What follows is a table of 12 crystals with the zinc-blende structure together with their maximum zone-centre phonon frequency without LO shift, band gap and lattice parameter a, each value calculated with MS2 in GPAW.

```
crystal  max. phonon at Γ, no LO shift (cm⁻¹)  band gap (eV)   a (Å)
ZnO                                    385.61           0.62  4.5641
CuCl                                   154.35           0.65  5.3752
GaP                                    373.86           1.95  5.4931
SiGe                                   428.64           0.96  5.5522
GaAs                                   273.68           0.85  5.6869
CdS                                    231.55           1.42  5.8691
InP                                    302.53           1.03  5.8961
SiSn                                   358.75           0.92  6.0058
ZnTe                                   182.03           1.61  6.0638
CdSe                                   163.71           0.92  6.1083
GaSb                                   227.10           0.43  6.1105
CdTe                                   138.50           1.02  6.4911
```

Of the crystals in the table, GaP has the largest band gap, at 1.95 eV, and GaSb the smallest band gap, at 0.43 eV. Within this set of crystals, the lattice parameter a does not depend on the band gap in any evident manner. The band gap drops steadily through the series GaP 1.95 eV, GaAs 0.85 eV, GaSb 0.43 eV, where one element is replaced by the next one down its group.